## Crystals of space group C2: band gaps

Table entries give the band gaps for 9 crystals of space group C2. These values come from PBEsol calculations carried out in GPAW 26.7.0. Each crystal structure had first been relaxed using PBE. The mean atomic mass is not a calculated result. It follows directly from the chemical formula.

<table>
<tr><th>crystal</th><th>mean atomic mass (u)</th><th>band gap (eV)</th></tr>
<tr><td>Al8Cu3Ir</td><td>49.89</td><td>0.00</td></tr>
<tr><td>W2MoSiGe5</td><td>94.98</td><td>0.00</td></tr>
<tr><td>Al8NiCu3</td><td>38.77</td><td>0.00</td></tr>
<tr><td>Ta3Si5Ge</td><td>83.99</td><td>0.00</td></tr>
<tr><td>YInGe2O7</td><td>41.91</td><td>2.68</td></tr>
<tr><td>LiAlAs2O7</td><td>26.89</td><td>3.06</td></tr>
<tr><td>TiSi2O6</td><td>22.23</td><td>4.13</td></tr>
<tr><td>HfSi2O6</td><td>36.74</td><td>4.98</td></tr>
<tr><td>ZrSi2O6</td><td>27.04</td><td>5.09</td></tr>
</table>

The series TiSi2O6 4.13 eV, ZrSi2O6 5.09 eV, HfSi2O6 4.98 eV shows no steady trend in the band gap as one element moves down its group. A higher mean atomic mass usually goes together with a smaller band gap in this table. The tendency does not hold for HfSi2O6 and LiAlAs2O7. Of the two, HfSi2O6 has the higher mean atomic mass, at 36.74 u compared with 26.89 u. Its band gap, however, is larger: 4.98 eV compared with 3.06 eV. The tendency is broken once more by ZrSi2O6 in comparison with TiSi2O6. Of the two, ZrSi2O6 shows the higher mean atomic mass, 27.04 u as opposed to 22.23 u. Its band gap of 5.09 eV is larger than that of TiSi2O6, which is 4.13 eV. The mean band gap is 3.99 eV for the 5 crystals that contain oxygen. It is 0.00 eV for all other crystals in the table.